The table lists densities of states near the Fermi level for 17 crystals of four elements, calculated at the SCAN level with VASP. All crystal structures had been relaxed with LDA prior to these calculations. The mean atomic mass requires no calculation beyond the formula.

| crystal | structure | DOS within 0.2 eV of the Fermi level (states/eV per atom) | mean atomic mass (u) |
|---|---|---|---|
| TaPb2BiO6 | P4/mmm | 0.206 | 90 |
| La2AlRuO6 | P4/mmm | 0.253 | 50 |
| La2TiFeO6 | P4/mmm | 0.275 | 48 |
| Ba2Ge2Te3Se3 | Cm | 0.303 | 104 |
| AlAuPbAs2 | Pmmm | 0.324 | 116 |
| GaBSbAs | R3m | 0.340 | 69 |
| AlCuPbAs2 | Pmmm | 0.341 | 90 |
| InBSbAs | R3m | 0.342 | 81 |
| Hf4AlGeC2 | P-6m2 | 0.342 | 105 |
| Sr2VMoO6 | P4/mmm | 0.344 | 42 |
| Ti4AlGeC2 | P-6m2 | 0.357 | 39 |
| Ti2GeSnC2 | P3m1 | 0.385 | 52 |
| Sr2RuSnO6 | P4/mmm | 0.390 | 49 |
| Ag2Au2PdSb | P-4m2 | 0.396 | 140 |
| Ti3Pd3Si2Ge | P-62m | 0.480 | 66 |
| Mn6ZnAgN2 | P4/mmm | 0.557 | 53 |
| TiRu2WN2 | P4mm | 0.666 | 77 |

The density of states near the Fermi level appears unrelated to the mean atomic mass within this set.